The values in this table are effective electron mass, density, minimum direct gap and lattice parameter c for 6 crystals of space group P4/nmm that contain fluorine, calculated in VASP 6.6.1 at the r2SCAN+D3(BJ) level.

```
crystal  electron mass (mₑ)  density (g/cm³)  minimum direct gap (eV)   c (Å)
BaPbF4                0.598              6.8                      4.6  9.9682
BaCuSeF               0.423              6.2                      1.7  9.1019
CaPbF4                0.643              5.9                      4.7  9.4965
BaCuSF                0.486              5.6                      1.9  9.0181
BaCuTeF               0.328              6.4                      1.2  9.3190
SrPbF4                0.632              6.5                      4.7  9.6320
```

At the top end of the density column sits BaPbF4 with 6.8 g/cm³. At the bottom end sits BaCuSF with 5.6 g/cm³. The lattice parameter c and the density broadly move together here. A larger lattice parameter c usually means a higher density, though not in every case. An example that does not fit is CaPbF4 against BaCuSeF: 9.4965 Å against 9.1019 Å in lattice parameter c, but 5.9 g/cm³ against 6.2 g/cm³ in density, so the density of CaPbF4 is lower. Going down the group in the series BaCuSF 5.6 g/cm³, BaCuSeF 6.2 g/cm³, BaCuTeF 6.4 g/cm³, the density rises at every step.